What follows is a table of 10 point defects in crystals that contain hafnium, each given with its density of states near the Fermi level, maximum shift of a host atom and outward shift of the neighbours. None of these figures was measured: they come from calculations with PBEsol, carried out in VASP 6.6.1.

```
crystal	crystal structure	defect	DOS within 0.4 eV of the Fermi level (states/eV per atom)	max. shift of a host atom (Å)	mean outward shift of neighbours (Å)
HfTaC2	R-3m	C vacancy, cell of 27 atoms	0.254	0.1	0.079
Zr2HfCN2	P-3m1	Hf-on-Zr antisite, cell of 24 atoms	0.289	0.0	-0.022
Zr2Hf3N5	Immm	Zr-on-Hf antisite (site 2 of 2), cell of 30 atoms	0.304	0.0	0.037
Zr3HfC4	P4/mmm	C vacancy (next to 6 Zr), cell of 31 atoms	0.214	0.1	0.068
Hf2Mo2C3	R3m	Hf vacancy (3-fold site), cell of 27 atoms	0.474	0.1	-0.068
ZrHfSi2	Pmn2_1	Hf vacancy, cell of 31 atoms	0.379	0.1	-0.078
ZrHfTa2O8	Pm	O vacancy (next to 1 Hf, 1 Ta and 2 Zr), cell of 23 atoms	0.360	0.2	-0.070
ZrHfN2	P-6m2	Zr-on-Hf antisite, −1.2% biaxial strain in the (0001) plane, cell of 36 atoms	0.257	0.0	0.021
HfTi2CN2	P3m1	Ti vacancy (next to 3 C and 3 N), cell of 23 atoms	0.251	0.1	0.079
Zr2HfMoB8	Pmmm	B vacancy (site 1 of 2), cell of 23 atoms	0.189	0.1	0.046
```

A larger outward shift of the neighbours usually goes along with a lower density of states near the Fermi level, although the pattern is not strict. The tendency does not hold everywhere. For the C vacancy in HfTaC2, the outward shift of the neighbours is 0.079 Å, above the 0.046 Å of the B vacancy in Zr2HfMoB8, but the density of states near the Fermi level of the C vacancy in HfTaC2, 0.254 states/eV per atom, is higher than that of the B vacancy in Zr2HfMoB8, 0.189 states/eV per atom.